**Crystals that contain molybdenum: calculated density of states near the Fermi level and formation energy**

The density of states near the Fermi level and formation energy shown in the table for 7 crystals that contain molybdenum are not measured but computed, using rev-vdW-DF2 as implemented in VASP.

```
crystal    structure  DOS within 0.2 eV of the Fermi level (states/eV per atom)  formation energy (eV/atom)
MoSiSnO6          R3                                                      0.357                      -2.016
NbMoSnSe6       P3m1                                                      0.426                      -0.466
TiMoCl4         P2/m                                                      0.468                      -1.177
PtMoS4          P2/m                                                      0.558                      -0.464
PtMoSe4         P2/m                                                      0.609                      -0.265
PtMoTe4         P2/m                                                      0.674                      -0.118
MoBiF          P-6m2                                                      0.781                      -0.322
```

The two ends of the table in density of states near the Fermi level are MoBiF, with 0.781 states/eV per atom, and MoSiSnO6, with 0.357 states/eV per atom, the former having the highest density of states near the Fermi level and the latter the lowest density of states near the Fermi level. Crystals with a higher density of states near the Fermi level tend to have a higher formation energy as well, although this is a tendency rather than a strict rule. TiMoCl4 and NbMoSnSe6 run against this tendency. TiMoCl4 has the higher density of states near the Fermi level (0.468 states/eV per atom against 0.426 states/eV per atom), while its formation energy of -1.177 eV/atom is lower than the -0.466 eV/atom of NbMoSnSe6.